Crystals of two elements and their minimum direct gap and density

The table below lists minimum direct gap and density for 7 crystals of two elements, all calculated with PBE in Quantum ESPRESSO 7.5.

| crystal | structure | minimum direct gap (eV) | density (g/cm³) |
|---|---|---|---|
| Cs2Te | antifluorite | 2.233 | 3.6 |
| BaO | P6_3/mmc | 2.303 | 5.0 |
| CaO | rock salt | 4.042 | 3.3 |
| HfO2 | Pbca | 4.077 | 9.9 |
| RbCl | rock salt | 4.846 | 2.7 |
| SiO2 | P3_221 | 5.998 | 2.5 |
| NaF | rock salt | 6.023 | 2.7 |

In this set the minimum direct gap is largest for NaF (6.023 eV) and smallest for Cs2Te (2.233 eV). The density and the minimum direct gap mostly move in opposite directions in this table. HfO2 runs against this tendency: its density of 9.9 g/cm³ is higher than that of Cs2Te (3.6 g/cm³), yet its minimum direct gap, 4.077 eV, is larger than the 2.233 eV of Cs2Te.